**Computed Fermi velocity, lattice parameter a and longitudinal speed of sound for a set of crystals of the Cu3Au type**

Listed below are the Fermi velocity, lattice parameter a and longitudinal speed of sound of 14 crystals of the Cu3Au type, each computed at the r2SCAN level with VASP.

| crystal | mean Fermi velocity (×10⁵ m/s) | a (Å) | longitudinal speed of sound (km/s) |
|---|---|---|---|
| YTl3 | 6.997 | 4.7352 | 2.66 |
| Au3Pt | 7.104 | 4.0785 | 3.27 |
| LaIn3 | 6.193 | 4.7680 | 3.60 |
| YIn3 | 7.581 | 4.6171 | 3.66 |
| CuAg3 | 10.467 | 3.9951 | 4.10 |
| LaGa3 | 6.373 | 4.4482 | 4.10 |
| Cd3Mo | 3.776 | 4.2157 | 4.44 |
| Cu3Pt | 5.979 | 3.6879 | 4.57 |
| Pt3Ru | 3.451 | 3.9039 | 4.78 |
| ZrPt3 | 3.890 | 4.0245 | 4.78 |
| Mn3Si | 1.998 | 3.6916 | 5.47 |
| Mg3Ni | 7.687 | 4.1063 | 5.77 |
| TaRu3 | 5.066 | 3.8772 | 5.92 |
| NbCo3 | 2.994 | 3.6132 | 6.86 |

Crystals with a larger lattice parameter a generally had a lower longitudinal speed of sound, although the trend was not strict. For Mg3Ni and Cu3Pt, the relation was reversed: Mg3Ni had the larger lattice parameter a (4.1063 Å, compared with 3.6879 Å), yet its longitudinal speed of sound (5.77 km/s) was higher than that of Cu3Pt (4.57 km/s). An additional deviation was observed between LaGa3 and Au3Pt. Compared with Au3Pt, LaGa3 showed a larger lattice parameter a (4.4482 Å against 4.0785 Å), while its longitudinal speed of sound was higher (4.10 km/s against 3.27 km/s).